This table contains 10 point defects in crystals that contain cadmium together with their distance to the site's neighbours and change in volume per atom, each calculated with PBE as implemented in Quantum ESPRESSO.

```
crystal	crystal structure	defect	mean distance to neighbours (Å)	change in volume (%)
MgCd2Te2Se	P3m1	Cl-doped, cell of 24 atoms	2.8925	2.14
CdSiN2	R3m	Ag-doped, cell of 28 atoms	2.2365	-1.29
MgCd	P3m1	16.7% In, +1.5% biaxial strain in the (0001) plane	3.2488	2.73
CdTe	zinc blende	Cl-doped, cell of 32 atoms	2.9211	0.55
Zn5CdO6	P3m1	Li-doped, cell of 36 atoms	2.0265	-0.89
Cd2SnO4	Imma	N-doped, cell of 28 atoms	2.1936	0.25
CaCdO2	P4/mmm	Al-doped, +3.6% biaxial strain in the (001) plane, cell of 32 atoms	2.0476	-1.13
Cd2SeS	R-3m	As-doped, cell of 28 atoms	2.8190	-0.05
HgCdTe2	R3m	In-doped, cell of 28 atoms	2.8856	0.78
Cd	hcp	Pb-doped, +2% biaxial strain in the (0001) plane, cell of 36 atoms	3.2623	6.06
```

Among the listed crystals, the change in volume per atom is largest for Pb-doped Cd (6.06 %) and smallest for Ag-doped CdSiN2 (−1.29 %). The change in volume per atom tends to increase with the distance to the site's neighbours: crystals whose distance to the site's neighbours is larger mostly have a larger change in volume per atom. Ag-doped CdSiN2 and Li-doped Zn5CdO6 do not follow this trend. Ag-doped CdSiN2 has the larger distance to the site's neighbours (2.2365 Å against 2.0265 Å), but its change in volume per atom is smaller (−1.29 % against −0.89 %). For MgCd with 16.7% In and Pb-doped Cd, the distance to the site's neighbours differs only slightly (3.2488 Å against 3.2623 Å), whereas the change in volume per atom differs considerably (2.73 % against 6.06 %).